# Maximum gap near the Fermi level and substitution energy across a set of point defects in crystals that contain titanium

This table covers 8 point defects in crystals that contain titanium. For each crystal it gives maximum gap near the Fermi level and substitution energy. The values come from PBE calculations run in Quantum ESPRESSO 7.5.

```
crystal    crystal structure                                                              defect  max. gap near the Fermi level (eV)  substitution energy (eV)
Hf3TiO8                I-42m                                          La-doped, cell of 24 atoms                                 3.5                     2.863
Sr2HfTiO6               I4/m                                           F-doped, cell of 30 atoms                                 3.0                     0.226
TiO2                I4_1/amd  F-doped, +2.4% biaxial strain in the (001) plane, cell of 30 atoms                                 2.1                    -0.591
ZrTiSn2O6                R3m                                          In-doped, cell of 40 atoms                                 2.1                     6.489
BaSrTi2O6               P4mm                                           F-doped, cell of 40 atoms                                 1.9                    -0.581
Zr2TiGeO8               Pmmm                                           F-doped, cell of 36 atoms                                 1.5                    -0.580
SrTi2PbO6               I4mm                                          Ga-doped, cell of 40 atoms                                 1.2                     0.754
TiSiC2                  P3m1                                          Nb-doped, cell of 32 atoms                                 0.9                     0.733
```

Knowing the maximum gap near the Fermi level of a crystal in this table says little about its substitution energy.